# Mean nearest-neighbour distance and net spin moment per atom of crystals of three elements from calculation

Below are 6 crystals of three elements. For each one, VASP calculations at the LAK level give the mean nearest-neighbour distance and net spin moment per atom shown.

| crystal | structure | mean nearest-neighbour distance (Å) | net moment per atom (μB) |
|---|---|---|---|
| CdNiO2 | P4/mmm | 2.2759 | 0.0 |
| MnPdSb | I-4m2 | 2.7492 | 0.0 |
| NdRuO3 | cubic perovskite | 2.1642 | 1.0 |
| GdScO3 | P3m1 | 2.1949 | 1.4 |
| Fe2IrSn | F-43m | 2.7028 | 1.5 |
| Fe3Pd2Pt | P4/mmm | 2.7213 | 1.8 |

Knowing the mean nearest-neighbour distance of a crystal here tells you little about its net spin moment per atom. Of all entries, MnPdSb shows the largest mean nearest-neighbour distance (2.7492 Å) and NdRuO3 the smallest (2.1642 Å).